## Point defects in crystals that contain vanadium: calculated maximum atomic spin moment and density of states near the Fermi level

For 13 point defects in crystals that contain vanadium I computed the maximum atomic spin moment and density of states near the Fermi level with LDA. The calculations were carried out in SIESTA, and the table summarizes the results. The structures used here had been relaxed with PBE+D3(BJ) in advance.

| crystal | crystal structure | defect | max. spin moment of an atom (μB) | DOS within 0.4 eV of the Fermi level (states/eV per atom) |
|---|---|---|---|---|
| NbVSnS6 | Cm | S vacancy (next to 2 Nb and 1 Sn), cell of 26 atoms | 0.7 | 0.49 |
| VMoSe3S | P3m1 | V-on-Mo antisite, cell of 24 atoms | 0.7 | 0.51 |
| VWO4 | P-6m2 | N-doped, cell of 24 atoms | 0.5 | 0.30 |
| TaVS4 | P-6m2 | Sb-doped, cell of 24 atoms | 0.5 | 0.57 |
| VMoS4 | P-6m2 | Cr-doped, cell of 24 atoms | 0.4 | 0.34 |
| VWSe2S2 | P-6m2 | Sb-doped, cell of 24 atoms | 0.1 | 0.53 |
| VSe2 | CdI2 type | As-doped, +1.5% biaxial strain in the (0001) plane, cell of 24 atoms | 0.1 | 0.72 |
| VSbS4 | P-6m2 | Hg-doped, cell of 24 atoms | 0.0 | 0.67 |
| VWSeS3 | P3m1 | Cr-doped, cell of 24 atoms | 0.0 | 0.35 |
| VMoSe2S2 | P3m1 | H interstitial, cell of 25 atoms | 0.0 | 0.30 |
| VMoTeS3 | P3m1 | In-doped, cell of 24 atoms | 0.0 | 0.62 |
| NbVS4 | P-6m2 | S vacancy (next to 3 V), cell of 23 atoms | 0.0 | 0.61 |
| VW2MoS8 | Pmm2 | Nb-doped, cell of 24 atoms | 0.0 | 0.32 |

The mean density of states near the Fermi level is 0.38 states/eV per atom among the 4 crystals that contain tungsten and 0.54 states/eV per atom among those that do not. The maximum atomic spin moments and densities of states near the Fermi level in the table do not vary together in any evident manner.